**Crystals that contain silicon and their bulk modulus and Young's modulus**

The calculations used MACE-MPA-0 in MACE 0.3.16 and cover 11 crystals that contain silicon. For each, the table gives the bulk modulus and Young's modulus.

```json
[
  {"crystal": "Si3Ge2O10", "structure": "C2", "bulk modulus (GPa)": 15.85, "Young's modulus (GPa)": 25.15},
  {"crystal": "SiGe2SnO8", "structure": "C2", "bulk modulus (GPa)": 16.26, "Young's modulus (GPa)": 45.80},
  {"crystal": "Si4GeC3O16", "structure": "C2", "bulk modulus (GPa)": 40.46, "Young's modulus (GPa)": 108.16},
  {"crystal": "Co2PdSi6", "structure": "P-3m1", "bulk modulus (GPa)": 175.03, "Young's modulus (GPa)": 140.33},
  {"crystal": "VFeSi2", "structure": "P2_1", "bulk modulus (GPa)": 159.35, "Young's modulus (GPa)": 203.68},
  {"crystal": "CoNi2PtSi4", "structure": "Pm", "bulk modulus (GPa)": 173.98, "Young's modulus (GPa)": 207.56},
  {"crystal": "ZrTi3Si4", "structure": "Pm", "bulk modulus (GPa)": 143.89, "Young's modulus (GPa)": 217.57},
  {"crystal": "Zr2HfTiSi4O16", "structure": "C2", "bulk modulus (GPa)": 208.59, "Young's modulus (GPa)": 231.50},
  {"crystal": "NbSi4C5", "structure": "Imm2", "bulk modulus (GPa)": 194.47, "Young's modulus (GPa)": 282.79},
  {"crystal": "CrWSi2Ge2", "structure": "Amm2", "bulk modulus (GPa)": 170.78, "Young's modulus (GPa)": 305.41},
  {"crystal": "WMoSi4", "structure": "Cmmm", "bulk modulus (GPa)": 276.76, "Young's modulus (GPa)": 459.87}
]
```

In most cases, the crystals with the higher Young's modulus also have the higher bulk modulus. A departure from this pattern appears for ZrTi3Si4 and Co2PdSi6. The Young's modulus is higher for ZrTi3Si4 (217.57 GPa) than for Co2PdSi6 (140.33 GPa), yet the bulk modulus is lower for ZrTi3Si4 (143.89 GPa) than for Co2PdSi6 (175.03 GPa). The highest bulk modulus in the table belongs to WMoSi4, at 276.76 GPa, and the lowest bulk modulus to Si3Ge2O10, at 15.85 GPa. A mean bulk modulus of 60.84 GPa is found for the 4 crystals that contain germanium, while the other crystals average 190.30 GPa.